Crystals of two elements, calculated volume per atom and density

The volume per atom and density given here for 11 crystals of two elements were calculated, with PBE as the method and the unnamed code as the code. Unlike the other columns, the mean atomic mass is simply worked out from the formula.

```
crystal	structure	volume per atom (Å³)	mean atomic mass (u)	density (g/cm³)
HfTe4	P-43m	35.2	138	6.5
Os2Si	I4_1/amd	14.2	136	15.9
MoTe2	P-3m1	29.6	117	6.6
TaBr4	P6/mmm	36.8	100	4.5
Mo5Si	P4/mmm	15.2	85	9.2
GaP2	P4/mmm	20.7	44	3.5
ZrB2	cubic Laves	10.5	38	6.0
MoH3	P-6m2	7.0	25	5.9
Al4N3	P1	11.8	21	3.0
MgF2	Imm2	11.3	21	3.1
LiH5	P6/mmm	11.3	2	0.3
```

The mean atomic mass and the volume per atom broadly follow each other in this table: where one is higher, the other is mostly larger. Compare ZrB2 and Al4N3: ZrB2 has a higher mean atomic mass, 38 u against 21 u, and still its volume per atom of 10.5 Å³ is smaller than the 11.8 Å³ of Al4N3. At the top of the range in volume per atom sits TaBr4 with 36.8 Å³, and at the bottom MoH3 with 7.0 Å³. With 138 u and 136 u, HfTe4 and Os2Si are nearly equal in mean atomic mass, yet the volume per atom is 35.2 Å³ for HfTe4 and 14.2 Å³ for Os2Si.